The following table lists 6 crystals of space group R3m together with their minimum direct gaps, values that were obtained from PBEsol+U calculations carried out in Quantum ESPRESSO. The crystal structures used in these calculations had previously been relaxed with PBE. Unlike the other columns, the mean atomic mass is not calculated but simply follows from the formula of each crystal.

```
crystal     minimum direct gap (eV)  mean atomic mass (u)
ZnCdTe2                       0.550                 108.2
ZnCdSe2                       0.495                  83.9
CdZnS2                        1.148                  60.5
InGaZnO4                      1.319                  44.8
Mg2Zn2CdO5                    0.820                  37.2
Mg2Zn3O5                      1.654                  32.5
```

- The minimum direct gap and the mean atomic mass tend to run in opposite directions here: a larger minimum direct gap usually goes together with a lower mean atomic mass.
- An exception can be seen in ZnCdTe2 compared with ZnCdSe2, since ZnCdTe2 has a larger minimum direct gap (0.550 eV as opposed to 0.495 eV) but a higher mean atomic mass (108.2 u as opposed to 83.9 u).
- Taken as a group, the 3 crystals that contain oxygen show a mean minimum direct gap of 1.264 eV, compared with 0.731 eV for the others.
- The largest minimum direct gap in the table is found for Mg2Zn3O5, namely 1.654 eV, and the smallest for ZnCdSe2, namely 0.495 eV.